For 17 crystals of space group P1 that contain nitrogen, we calculated the formation energy and band gap with PBE, using VASP 6.6.1, and collect the results here. Mean atomic mass is set by the formula alone and is not a calculated quantity.

| crystal | mean atomic mass (u) | formation energy (eV/atom) | band gap (eV) |
|---|---|---|---|
| Mg2Zn2Si4P3N5 | 28 | -0.6674 | 1.8 |
| ZrHfCN | 74 | -1.2478 | 0.0 |
| YScIn2N4 | 52 | -0.7226 | 0.8 |
| Y2Ga9InN12 | 45 | -0.5105 | 1.3 |
| ScGaIn2N4 | 50 | -0.4362 | 1.1 |
| Si2Ge3SnN8 | 36 | -0.2048 | 1.8 |
| MgSi2Ge2Sn3N8 | 43 | -0.2525 | 1.1 |
| Mg4Si2GeSnN8 | 29 | -0.8064 | 2.6 |
| Sc2AlIn3N6 | 45 | -0.7045 | 1.7 |
| CrW4MoN6 | 81 | -0.2417 | 0.0 |
| Mg2Zn2Si4P5N3 | 31 | -0.4952 | 1.1 |
| SiGe3Sn4N8 | 52 | -0.0513 | 1.3 |
| Zr2Zn4SiGeN8 | 41 | -0.6550 | 2.2 |
| Ta5NbCN2 | 115 | -0.8427 | 0.0 |
| Al3GaIn2N6 | 39 | -0.7402 | 1.9 |
| Al2GaInN4 | 37 | -0.7512 | 1.8 |
| In6Sb2As2PN | 94 | -0.0571 | 0.0 |

In this set, the formation energy is highest for SiGe3Sn4N8 (-0.0513 eV/atom) and lowest for ZrHfCN (-1.2478 eV/atom). In this table, formation energy and band gap show no clear relation. Mean formation energy: -0.3287 eV/atom for the 4 crystals that contain tin, -0.6209 eV/atom for the others. Usually, PBE gives band gaps smaller than those measured.